## Calculated mean nearest-neighbour distance and surface energy for films that contain nickel

The data set contains 8 films that contain nickel. For each, the mean nearest-neighbour distance and surface energy were calculated with PBE, using SIESTA 5.4.2.

| crystal | crystal structure | film | mean nearest-neighbour distance (Å) | surface energy (J/m²) |
|---|---|---|---|---|
| LiNiSO(11-20) | R3m | 9.1 Å | 1.9986 | 0.784 |
| NiSi(001) | P2_13 | 6.7 Å | 2.3314 | 1.057 |
| CoNiSi2Ge2(11-20) | R3m | 5.8 Å | 2.3746 | 1.266 |
| Ni3S2(0001) | R32 | 9.3 Å | 2.2327 | 1.414 |
| YNi(010) | Pnma | 4.1 Å | 2.4953 | 1.496 |
| NiIrGe2(100) | Pmn2_1 | 7.3 Å | 2.4215 | 1.684 |
| NiCu(110) | P4/mmm | 14.0 Å | 2.4787 | 2.162 |
| FeNi(11-20) | WC type | 3.7 Å | 2.4109 | 2.606 |

Within the table, the mean nearest-neighbour distance is largest for YNi(010), at 2.4953 Å, and smallest for LiNiSO(11-20), at 1.9986 Å. In general, a larger mean nearest-neighbour distance is accompanied by a higher surface energy, with some exceptions. The tendency does not hold for YNi(010) and FeNi(11-20). Although the mean nearest-neighbour distance of YNi(010) is larger (2.4953 Å compared with 2.4109 Å), its surface energy, 1.496 J/m², is lower than that of FeNi(11-20), 2.606 J/m². A similar mean nearest-neighbour distance does not imply a similar surface energy: NiIrGe2(100) (2.4215 Å, 1.684 J/m²) and FeNi(11-20) (2.4109 Å, 2.606 J/m²) are an example.